Calculated defect formation energy and maximum shift of a host atom of point defects in crystals that contain molybdenum

In VASP, with PBE, the defect formation energy and maximum shift of a host atom were calculated for 16 point defects in crystals that contain molybdenum, and the table reports the results.

```
crystal	crystal structure	defect	defect formation energy (eV)	max. shift of a host atom (Å)
MoSiC2	R3m	O interstitial, cell of 29 atoms	-0.2	0.5
MoB2	R-3m	N interstitial, cell of 25 atoms	3.3	0.4
TiMoC	P3m1	Mo interstitial, cell of 28 atoms	5.7	0.3
MoSi4C5	P3m1	Si vacancy (site 1 of 4), cell of 39 atoms	5.0	0.3
CdMoSnO6	P312	Li interstitial, cell of 28 atoms	-2.5	0.2
TiNb2MoN4	P-6m2	Nb vacancy, cell of 31 atoms	2.0	0.2
HfMoN2	P-6m2	N interstitial, cell of 37 atoms	3.4	0.1
NbAl6Mo	P4/mmm	O interstitial, cell of 33 atoms	-1.6	0.1
TiCo6Mo	P-6m2	Ti-on-Co antisite (site 2 of 2), cell of 24 atoms	0.3	0.1
W3MoN4	Cm	W vacancy (site 2 of 3), cell of 23 atoms	-2.3	0.1
W2MoSi6	C222	W vacancy, cell of 35 atoms	2.2	0.1
NbMoN2	P-6m2	N vacancy, cell of 35 atoms	0.5	0.1
MoSiGe	I4mm	Ge-on-Mo antisite, cell of 27 atoms	4.5	0.1
MoP	WC type	P-on-Mo antisite, cell of 36 atoms	2.2	0.1
TiMo3N4	P-6m2	N vacancy (next to 6 Mo), +1.5% biaxial strain in the (0001) plane, cell of 31 atoms	1.6	0.1
AlMo3	Pm-3n	Al-on-Mo antisite, cell of 32 atoms	0.5	0.0
```

- The highest defect formation energy in the table belongs to the Mo interstitial in TiMoC (5.7 eV), the lowest to the Li interstitial in CdMoSnO6 (-2.5 eV).
- Between the maximum shift of a host atom and the defect formation energy, no clear relation can be seen in these results.
- Of the entries, 3 contain carbon, and their mean defect formation energy is 3.5 eV, compared with 1.1 eV for the remaining crystals.

Defect energies here refer to neutral defects, with atoms exchanged with the pure elements.